The maximum zone-centre phonon frequency without LO shift and longitudinal speed of sound of crystals of space group Pm-3m

Listed here are 17 crystals of space group Pm-3m with their maximum zone-centre phonon frequency without LO shift and longitudinal speed of sound, all calculated with PBEsol using Quantum ESPRESSO 7.5.

```
crystal	max. phonon at Γ, no LO shift (cm⁻¹)	longitudinal speed of sound (km/s)
TaO	531	6.30
Ca3PbO	285	4.83
Hf4CN3	587	6.21
Sr3PCl3	226	4.67
Pb4Te3Se	90	3.18
Zr4CN3	548	8.22
Sc3AlPb	443	4.40
Ti3AlC	710	8.50
Ti3CdC	675	7.09
Zr3HfCN3	557	7.51
Ti4CN3	625	10.24
La3ScN	259	4.24
Mg3PCl3	332	6.52
Sc3PbB	485	5.51
MgNi3C	601	6.53
K3AuO	243	3.15
Sc3SnC	517	6.80
```

The maximum zone-centre phonon frequencies without LO shift and longitudinal speeds of sound broadly rise together: crystals with a higher maximum zone-centre phonon frequency without LO shift mostly show a higher longitudinal speed of sound. Compare Hf4CN3 with Sc3SnC: the maximum zone-centre phonon frequency without LO shift is 587 cm⁻¹ for Hf4CN3 and 517 cm⁻¹ for Sc3SnC, so higher for Hf4CN3, whereas the longitudinal speed of sound of Hf4CN3, 6.21 km/s, is lower than that of Sc3SnC, 6.80 km/s.

Another exception is found for MgNi3C and Zr4CN3. Of the two, MgNi3C has the higher maximum zone-centre phonon frequency without LO shift, at 601 cm⁻¹ against 548 cm⁻¹, but its longitudinal speed of sound (6.53 km/s) is lower than that of Zr4CN3 (8.22 km/s). The series Ti4CN3 625 cm⁻¹, Zr4CN3 548 cm⁻¹, Hf4CN3 587 cm⁻¹ shows no steady trend in maximum zone-centre phonon frequency without LO shift down the group. The values of maximum zone-centre phonon frequency without LO shift span the interval between Pb4Te3Se, with 90 cm⁻¹, and Ti3AlC, with 710 cm⁻¹. The mean maximum zone-centre phonon frequency without LO shift is 602 cm⁻¹ for the 8 crystals that contain carbon and 322 cm⁻¹ for the remainder.